# The density of states near the Fermi level, work function and mean nearest-neighbour distance of films with (11-20) faces that contain nitrogen

For 7 films with (11-20) faces that contain nitrogen, the density of states near the Fermi level, work function and mean nearest-neighbour distance were calculated with PBEsol, using SIESTA, and are collected in the table below.

```
crystal          crystal structure                    film  DOS within 0.2 eV of the Fermi level (states/eV per atom)  work function (eV)  mean nearest-neighbour distance (Å)
Nb3V2N5(11-20)                   –   7 Å, V at the surface                                                       0.40                3.91                                2.081
ZrTiN2(11-20)                P-6m2                   9.2 Å                                                       0.54                3.04                                2.089
HfWN2(11-20)                 P-6m2                   5.5 Å                                                       0.19                3.24                                2.109
Nb3Mo2N5(11-20)                  –  7 Å, Mo at the surface                                                       0.58                4.41                                2.119
Ta2Nb3N5(11-20)                  –  7 Å, Ta at the surface                                                       0.55                4.20                                2.128
NbN(11-20)                       –  7 Å, Nb at the surface                                                       0.55                3.78                                2.136
Ca2N(11-20)                   R-3m                   3.6 Å                                                       0.28                0.86                                2.179
```

There is a general trend in the table. When the density of states near the Fermi level is higher, the work function is in most cases larger as well. An exception can be seen in ZrTiN2(11-20) and Nb3V2N5(11-20). With a density of states near the Fermi level of 0.54 states/eV per atom against 0.40 states/eV per atom, ZrTiN2(11-20) has the higher density of states near the Fermi level, and still its work function is smaller: 3.04 eV against 3.91 eV for Nb3V2N5(11-20). The 4 crystals that contain niobium have a mean density of states near the Fermi level of 0.52 states/eV per atom. For the others, the mean is 0.34 states/eV per atom.